# On the degree of spin polarisation near the Fermi level, density of states near the Fermi level and maximum atomic spin moment of crystals that contain vanadium

Calculations with r2SCAN+rVV10 in VASP provide the degree of spin polarisation near the Fermi level, density of states near the Fermi level and maximum atomic spin moment of 13 crystals that contain vanadium, which are set out in the table below. The calculations start from crystal structures that had already been relaxed with PBE+D3(BJ). Whereas the other quantities were calculated, the mean atomic mass is obtained directly from the formula of each crystal.

<table>
<tr><th>crystal</th><th>structure</th><th>degree of spin polarisation (%)</th><th>DOS within 0.2 eV of the Fermi level (states/eV per atom)</th><th>mean atomic mass (u)</th><th>max. spin moment of an atom (μB)</th></tr>
<tr><td>VSnTe4</td><td>P3m1</td><td>54.5</td><td>0.6</td><td>113</td><td>1.9</td></tr>
<tr><td>VPt2Te2Se4</td><td>P-3m1</td><td>66.9</td><td>0.5</td><td>112</td><td>1.8</td></tr>
<tr><td>VSn2Se6</td><td>P-3m1</td><td>69.3</td><td>0.3</td><td>85</td><td>1.7</td></tr>
<tr><td>HfVSe4</td><td>P2/m</td><td>63.7</td><td>0.4</td><td>91</td><td>1.5</td></tr>
<tr><td>VSnSe4</td><td>C2/m</td><td>49.4</td><td>0.5</td><td>81</td><td>1.4</td></tr>
<tr><td>HfVSe3S</td><td>Pm</td><td>65.2</td><td>0.3</td><td>83</td><td>1.4</td></tr>
<tr><td>VSnSe2S2</td><td>P3m1</td><td>73.7</td><td>0.4</td><td>65</td><td>1.4</td></tr>
<tr><td>VTeSe</td><td>P-6m2</td><td>0.8</td><td>0.3</td><td>86</td><td>1.2</td></tr>
<tr><td>VBiSe4</td><td>Cm</td><td>8.7</td><td>0.5</td><td>96</td><td>1.0</td></tr>
<tr><td>V2TeS3</td><td>P3m1</td><td>73.3</td><td>0.3</td><td>54</td><td>1.0</td></tr>
<tr><td>VCrS4</td><td>P-6m2</td><td>41.1</td><td>0.1</td><td>39</td><td>0.9</td></tr>
<tr><td>VGaSe2S2</td><td>P2/m</td><td>34.5</td><td>0.4</td><td>57</td><td>0.9</td></tr>
<tr><td>VGaSe2S2</td><td>Pm</td><td>41.8</td><td>0.4</td><td>57</td><td>0.9</td></tr>
</table>

VSn2Se6 and VTeSe share almost the same mean atomic mass (85 u as against 86 u), and yet the maximum atomic spin moment of VSn2Se6, 1.7 μB, stands clearly apart from the 1.2 μB of VTeSe. On the whole, crystals with a higher mean atomic mass also tend to have a larger maximum atomic spin moment, although the tendency is not without exceptions. The comparison between VBiSe4 and VSnSe4 does not fit this picture. The mean atomic mass of VBiSe4 is 96 u, higher than the 81 u of VSnSe4, but the maximum atomic spin moment of VBiSe4 is smaller, at 1.0 μB compared with 1.4 μB.